**Crystals that contain zinc compared by volume per atom and maximum zone-centre phonon frequency without LO shift**

Below are 12 crystals that contain zinc. The volume per atom and maximum zone-centre phonon frequency without LO shift shown for them are PBEsol results from GPAW.

```
crystal     structure  volume per atom (Å³)  max. phonon at Γ, no LO shift (cm⁻¹)
ZnCO3            R-3c                   9.3                               1386.68
Zn4SiGeO8        P3m1                  10.9                                888.13
ZnSiO3            R32                   8.9                                790.68
MgZn2CdO4          Pm                  12.8                                580.60
MgZnTe2           R3m                  30.5                                266.23
ZnNi        CsCl type                  11.5                                253.11
MgZn2Au       Heusler                  15.5                                250.72
Cu2ZnSnSe4      I-42m                  22.7                                223.48
Zn2Cd          P6/mmm                  16.8                                191.12
ZnInAgTe3          Cm                  31.0                                188.47
HgZnTe2           R3m                  31.0                                175.56
ZnPd2Bi       Heusler                  17.2                                125.04
```

The volume per atom and the maximum zone-centre phonon frequency without LO shift tend to go opposite ways. A larger volume per atom usually comes with a lower maximum zone-centre phonon frequency without LO shift. There can be exceptions. MgZnTe2 and Zn2Cd break the pattern. The volume per atom of MgZnTe2 is larger: 30.5 Å³ against 16.8 Å³. But its maximum zone-centre phonon frequency without LO shift is higher: 266.23 cm⁻¹ against 191.12 cm⁻¹. ZnCO3 has the highest maximum zone-centre phonon frequency without LO shift here, 1386.68 cm⁻¹. ZnPd2Bi has the lowest, 125.04 cm⁻¹. Group the crystals. The 4 that contain oxygen have a mean maximum zone-centre phonon frequency without LO shift of 911.52 cm⁻¹. The remaining ones have a mean of 209.22 cm⁻¹.